**Table of minimum direct gap and ionisation energy for films with (11-20) faces that contain phosphorus**

VASP calculations with PBE gave the minimum direct gap and ionisation energy of the 10 films with (11-20) faces that contain phosphorus tabulated below.

| crystal | crystal structure | film | minimum direct gap (eV) | ionisation energy (eV) |
|---|---|---|---|---|
| Al2In3P5(11-20) | R3m | 4.1 Å | 2.11 | 5.68 |
| AlIn2As2P(11-20) | P3m1 | 4.2 Å | 1.86 | 5.38 |
| InP(11-20) | wurtzite | 6.3 Å | 1.48 | 5.48 |
| Al2Ga3As4P(11-20) | R3m | 8.1 Å | 1.46 | 5.20 |
| InBP2(11-20) | – | 7 Å, P at the surface | 1.00 | 4.83 |
| Al5B5As8P2(11-20) | – | 9 Å, P at the surface | 0.80 | 4.97 |
| In2PN(11-20) | P3m1 | 5.8 Å | 0.62 | 5.16 |
| AlGa2AsP2(11-20) | P3m1 | 5.9 Å | 0.62 | 5.39 |
| In2SbP(11-20) | P3m1 | 13.3 Å | 0.49 | 4.66 |
| InBPN(11-20) | R3m | 8.5 Å | 0.19 | 4.78 |

Al2In3P5(11-20) has the highest ionisation energy in the table (5.68 eV), In2SbP(11-20) the lowest ionisation energy (4.66 eV). Minimum direct gap and ionisation energy tend to rise together: a larger minimum direct gap mostly means a higher ionisation energy. The tendency fails for InBP2(11-20) compared with AlGa2AsP2(11-20): minimum direct gap 1.00 eV against 0.62 eV, yet ionisation energy 4.83 eV against 5.39 eV, so its ionisation energy is lower despite its larger minimum direct gap. Crystals that contain boron (3 in the table) average 4.86 eV in ionisation energy, the remaining ones 5.28 eV.